I have now computed band gaps for 8 crystals that contain arsenic with RPBE+D3, running VASP 6.6.1, and the results are collected in the following table. The crystal structures used here had already been relaxed with PBE before I ran these calculations. The mean atomic mass in the table is not a calculated result. It follows directly from the formula of each crystal.

| crystal | band gap (eV) | mean atomic mass (u) |
|---|---|---|
| Al3AsP2 (P3m1) | 1.46 | 36 |
| K4BeAsP (R3m) | 1.20 | 39 |
| AlIn2As2P (Cm) | 0.58 | 73 |
| BaCd2As2 (P-3m1) | 0.34 | 102 |
| In3Sb2As (Cmc2_1) | 0.00 | 110 |
| Al3In3Sb2AsP3 (P31m) | 0.00 | 70 |
| BaSrAg4As4 (I4_1/amd) | 0.00 | 96 |
| SrAg2As2 (I4/mmm) | 0.00 | 91 |

For the 4 entries that contain phosphorus, I get a mean band gap of 0.81 eV. The other crystals give a mean of 0.09 eV. Broadly, a crystal with a higher mean atomic mass has a smaller band gap in these results. The trend does not hold for BaCd2As2 and Al3In3Sb2AsP3. Although the mean atomic mass of BaCd2As2 is higher (102 u compared with 70 u), its band gap of 0.34 eV is larger than the 0.00 eV of Al3In3Sb2AsP3.